# Crystals of three elements: density of states near the Fermi level, net spin moment per atom and degree of spin polarisation near the Fermi level

Calculations with r2SCAN in the unnamed code gave the density of states near the Fermi level, net spin moment per atom and degree of spin polarisation near the Fermi level of 10 crystals of three elements. The table below shows the results. The crystal structures had been relaxed with PBEsol before these calculations.

```
crystal    structure  DOS within 0.2 eV of the Fermi level (states/eV per atom)  net moment per atom (μB)  degree of spin polarisation (%)
VNF             Cmmm                                                        0.1                      0.33                              100
Na2MnN2        P-3m1                                                        0.3                      0.47                               35
In2Co3Te2       R-3m                                                        0.4                      0.54                               30
VFeGe          P-62m                                                        0.6                      0.55                               26
ThCo2Si2      I4/mmm                                                        0.6                      0.25                               22
TiNbO4         P-4m2                                                        0.6                      0.17                               98
Co2Cu4Pt         R3m                                                        0.6                      0.57                               52
Co2NiMo2      I4/mmm                                                        0.8                      0.68                               37
HoFe2Sn2      I4/mmm                                                        0.9                      1.85                               62
CoNi6Pt       P4/mmm                                                        1.1                      0.85                               69
```

The net spin moment per atom and the density of states near the Fermi level tend to rise together. A larger net spin moment per atom usually goes with a higher density of states near the Fermi level. The tendency does not hold for Na2MnN2 and TiNbO4. The net spin moment per atom of Na2MnN2 is larger: 0.47 μB against 0.17 μB. But its density of states near the Fermi level is lower: 0.3 states/eV per atom against 0.6 states/eV per atom.

An additional exception involves In2Co3Te2 and ThCo2Si2. In2Co3Te2 has a larger net spin moment per atom, with 0.54 μB against 0.25 μB for ThCo2Si2. Its density of states near the Fermi level of 0.4 states/eV per atom is nevertheless lower than the 0.6 states/eV per atom of ThCo2Si2. The density of states near the Fermi level ranges from 0.1 states/eV per atom for VNF to 1.1 states/eV per atom for CoNi6Pt.